## Crystals of four elements: mean nearest-neighbour distance and formation energy

The table below lists the mean nearest-neighbour distance and formation energy of 9 crystals of four elements, as calculated with PET-OMAD-S in UPET. Unlike the other columns, the mean atomic mass is not calculated but obtained from the formula of each crystal.

| crystal | structure | mean nearest-neighbour distance (Å) | mean atomic mass (u) | formation energy (eV/atom) |
|---|---|---|---|---|
| Al2CuAuSe4 | I-4 | 2.42 | 78.80 | -0.51 |
| YScInN3 | C2/m | 2.27 | 48.45 | -1.21 |
| HfTiMo2Si8 | Pm | 2.50 | 53.58 | -0.46 |
| AlGa2In3P6 | Cm | 2.40 | 58.06 | -0.30 |
| Zn4TeSe2S | P-42m | 2.41 | 72.39 | -0.61 |
| AuBiTeSe | R3m | 2.86 | 153.13 | -0.12 |
| Al2In2As3P | Amm2 | 2.47 | 67.42 | -0.32 |
| Zr5Hf3C2N6 | Pm | 2.26 | 68.73 | -1.74 |
| MgZn2CdS4 | I-42m | 2.37 | 49.46 | -0.91 |

- The largest mean nearest-neighbour distance in the table belongs to AuBiTeSe (2.86 Å), the smallest to Zr5Hf3C2N6 (2.26 Å).
- A higher formation energy is generally accompanied by a larger mean nearest-neighbour distance in this table.
- The tendency does not hold in every case. Compare AlGa2In3P6 and Al2CuAuSe4: the former has the higher formation energy (-0.30 eV/atom against -0.51 eV/atom), but its mean nearest-neighbour distance is smaller (2.40 Å against 2.42 Å).